The change in volume per atom, distance to the site's neighbours and substitution energy of 9 antimony-doped crystals were computed at the PET-OMat-S+D3(BJ) level with UPET. The table below gives the results.

```
crystal    crystal structure                      defect  change in volume (%)  mean distance to neighbours (Å)  substitution energy (eV)
RbKAs2F12                P-1  Sb-doped, cell of 32 atoms                 1.972                             1.92                     -1.17
Si3Ge3N8                 P-6  Sb-doped, cell of 28 atoms                 4.058                             1.97                      5.75
TiSiC2                  P3m1  Sb-doped, cell of 32 atoms                 2.591                             2.10                      2.18
Zr3Si5C8                 P-4  Sb-doped, cell of 32 atoms                 2.617                             2.16                      1.87
ZnSnP2                 I-42d  Sb-doped, cell of 32 atoms                 0.197                             2.53                      1.10
TiSn2S6                P-3m1  Sb-doped, cell of 36 atoms                 1.647                             2.58                      2.97
PtSnS4                 P-3m1  Sb-doped, cell of 24 atoms                 0.202                             2.64                      0.77
CdTe                  P3_121  Sb-doped, cell of 24 atoms                -0.233                             2.76                      1.17
BiSe                   P-3m1  Sb-doped, cell of 36 atoms                -0.428                             2.92                      0.29
```

- Sb-doped BiSe had the largest distance to the site's neighbours, at 2.92 Å, and Sb-doped RbKAs2F12 the smallest, at 1.92 Å.
- Crystals with a larger change in volume per atom mostly had a smaller distance to the site's neighbours.
- Sb-doped Zr3Si5C8 and Sb-doped RbKAs2F12 went against this tendency. Sb-doped Zr3Si5C8 had the larger change in volume per atom (2.617 % against 1.972 %), yet its distance to the site's neighbours (2.16 Å) was larger than that of Sb-doped RbKAs2F12 (1.92 Å).

Defect energies were given for neutral defects, with atoms exchanged against the pure elements.